For this exercise we calculated the minimum direct gaps of 7 crystals that contain sulfur with PBEsol, using FLEUR MaX-R8.1, and collected the results in the table. Each crystal structure was first relaxed with PBE, and the calculations started from these geometries. The mean atomic mass is included for comparison. It is taken from the formula and does not depend on the calculations.

```json
[
  {"crystal": "MgCdS2 (R3m)", "minimum direct gap (eV)": 1.718, "mean atomic mass (u)": 50},
  {"crystal": "KBiS2 (R-3m)", "minimum direct gap (eV)": 1.684, "mean atomic mass (u)": 78},
  {"crystal": "AlCuS2 (I-42d)", "minimum direct gap (eV)": 1.530, "mean atomic mass (u)": 39},
  {"crystal": "MgCdSeS (P3m1)", "minimum direct gap (eV)": 1.083, "mean atomic mass (u)": 62},
  {"crystal": "NbAg3S4 (P-43m)", "minimum direct gap (eV)": 1.950, "mean atomic mass (u)": 68},
  {"crystal": "Mg2SeS (P3m1)", "minimum direct gap (eV)": 2.620, "mean atomic mass (u)": 40},
  {"crystal": "KLuS2 (R-3m)", "minimum direct gap (eV)": 3.079, "mean atomic mass (u)": 70}
]
```

We looked for a link between the minimum direct gap and the mean atomic mass in this table and found none that is clear. No crystal in the table exceeds KLuS2 in minimum direct gap (3.079 eV), and none falls below MgCdSeS (1.083 eV).